Table of density of states near the Fermi level, work function and surface energy for films with (100) faces

Here we list density of states near the Fermi level, work function and surface energy for 14 films with (100) faces. The calculations used LDA and were run in the unnamed plane-wave code.

| crystal | crystal structure | film | DOS within 0.2 eV of the Fermi level (states/eV per atom) | work function (eV) | surface energy (J/m²) |
|---|---|---|---|---|---|
| TiW(100) | Cmmm | 9.4 Å | 1.4 | 4.07 | 3.052 |
| TaW(100) | Cmmm | 11.1 Å | 1.1 | 4.31 | 3.935 |
| Nb2MoN3(100) | Cmcm | 4.4 Å | 0.9 | 4.23 | 3.017 |
| TaRe(100) | Cmmm | 9.4 Å | 0.9 | 4.29 | 3.870 |
| TiGe2(100) | Fddd | 7.4 Å | 0.8 | 4.28 | 1.936 |
| ZrHfC(100) | Pmn2_1 | 5.0 Å | 0.8 | 3.57 | 2.812 |
| TaNbN2(100) | Imm2 | 5.8 Å | 0.6 | 4.44 | 3.467 |
| ThPd2Si2(100) | I4/mmm | 6.3 Å | 0.6 | 4.33 | 1.925 |
| NiGe(100) | Pnma | 7.9 Å | 0.5 | 4.88 | 2.184 |
| YIr2Si2(100) | I4/mmm | 12.0 Å | 0.5 | 4.61 | 2.454 |
| Co3Pd2PtO6(100) | C2/m | 12.7 Å | 0.4 | 5.72 | 2.473 |
| LaPd2As2(100) | I4/mmm | 10.6 Å | 0.4 | 4.15 | 1.291 |
| TiVO4(100) | Cmmm | 12.8 Å | 0.3 | 5.91 | 0.672 |
| Ti5WC6(100) | C2/m | 12.8 Å | 0.2 | 4.35 | 2.050 |

The highest surface energy belongs to TaW(100) (3.935 J/m²). The lowest surface energy belongs to TiVO4(100) (0.672 J/m²). As a rule of thumb, a higher density of states near the Fermi level comes with a higher surface energy in this table. Some crystals do not follow it.

TiGe2(100) is an exception. Its density of states near the Fermi level is higher than that of Co3Pd2PtO6(100) (0.8 states/eV per atom against 0.4 states/eV per atom). Yet its surface energy is lower: 1.936 J/m² against 2.473 J/m². The 3 crystals that contain tantalum have a mean surface energy of 3.757 J/m². The others have a mean of 2.170 J/m².